**Calculated density, formation energy and mean nearest-neighbour distance for crystals of space group I4/mmm**

For 14 crystals of space group I4/mmm, we calculated the density, formation energy and mean nearest-neighbour distance with optB86b-vdW, running VASP 6.6.1. Here is what came out. The mean atomic mass is not a calculated result. It follows directly from the formula.

```json
[
  {"crystal": "Y2Sc3N5", "density (g/cm³)": 5.0, "mean atomic mass (u)": 38.27, "formation energy (eV/atom)": -2.0269, "mean nearest-neighbour distance (Å)": 2.25},
  {"crystal": "ZrTi2N3", "density (g/cm³)": 6.1, "mean atomic mass (u)": 38.16, "formation energy (eV/atom)": -1.9091, "mean nearest-neighbour distance (Å)": 2.10},
  {"crystal": "HfTi2CN2", "density (g/cm³)": 8.3, "mean atomic mass (u)": 52.37, "formation energy (eV/atom)": -1.6113, "mean nearest-neighbour distance (Å)": 2.12},
  {"crystal": "Ti2NbCN2", "density (g/cm³)": 6.3, "mean atomic mass (u)": 38.11, "formation energy (eV/atom)": -1.4922, "mean nearest-neighbour distance (Å)": 2.13},
  {"crystal": "Ti2VCN2", "density (g/cm³)": 5.6, "mean atomic mass (u)": 31.12, "formation energy (eV/atom)": -1.4838, "mean nearest-neighbour distance (Å)": 2.08},
  {"crystal": "Sc3In2N5", "density (g/cm³)": 6.0, "mean atomic mass (u)": 43.45, "formation energy (eV/atom)": -1.2213, "mean nearest-neighbour distance (Å)": 2.24},
  {"crystal": "Hf2TiC3", "density (g/cm³)": 10.4, "mean atomic mass (u)": 73.48, "formation energy (eV/atom)": -0.9899, "mean nearest-neighbour distance (Å)": 2.22},
  {"crystal": "TaPt2", "density (g/cm³)": 19.5, "mean atomic mass (u)": 190.37, "formation energy (eV/atom)": -0.7499, "mean nearest-neighbour distance (Å)": 2.75},
  {"crystal": "BaNi2As2", "density (g/cm³)": 6.8, "mean atomic mass (u)": 80.91, "formation energy (eV/atom)": -0.6936, "mean nearest-neighbour distance (Å)": 2.57},
  {"crystal": "Hf2WC3", "density (g/cm³)": 13.7, "mean atomic mass (u)": 96.14, "formation energy (eV/atom)": -0.6686, "mean nearest-neighbour distance (Å)": 2.22},
  {"crystal": "Li2SiN2", "density (g/cm³)": 1.7, "mean atomic mass (u)": 14.00, "formation energy (eV/atom)": -0.4754, "mean nearest-neighbour distance (Å)": 1.79},
  {"crystal": "Hf2Ag", "density (g/cm³)": 12.8, "mean atomic mass (u)": 154.95, "formation energy (eV/atom)": -0.1311, "mean nearest-neighbour distance (Å)": 2.99},
  {"crystal": "WGe2", "density (g/cm³)": 12.0, "mean atomic mass (u)": 109.70, "formation energy (eV/atom)": 0.0464, "mean nearest-neighbour distance (Å)": 2.69},
  {"crystal": "ReGe2", "density (g/cm³)": 12.0, "mean atomic mass (u)": 110.49, "formation energy (eV/atom)": 0.1958, "mean nearest-neighbour distance (Å)": 2.71}
]
```

The density is highest for TaPt2 and lowest for Li2SiN2, with values of 19.5 g/cm³ and 1.7 g/cm³. On the whole, the mean atomic mass follows the density upward, although some crystals may not fit the trend. Ti2NbCN2 and Y2Sc3N5 go against this. The density of Ti2NbCN2 is higher (6.3 g/cm³ versus 5.0 g/cm³), but its mean atomic mass, 38.11 u, is lower than the 38.27 u of Y2Sc3N5. Y2Sc3N5 ends up less dense than Ti2NbCN2 despite its heavier atoms, because its volume per atom is 12.708 Å³ while that of Ti2NbCN2 is 10.102 Å³. The extra room per atom is enough to account for it. A further exception is Hf2WC3 compared with ReGe2. Although the density of Hf2WC3 is higher (13.7 g/cm³ versus 12.0 g/cm³), its mean atomic mass is lower (96.14 u versus 110.49 u). ReGe2 has the heavier atoms, yet it is the less dense of the two. The reason is that its atoms take up more room, with a volume per atom of 15.300 Å³ against 11.621 Å³ for Hf2WC3. The mean density is 5.6 g/cm³ among the 7 crystals that contain nitrogen and 12.5 g/cm³ among those that don't.

As a caveat, this kind of calculation does not show which of these crystals can be made, and some exist only on paper.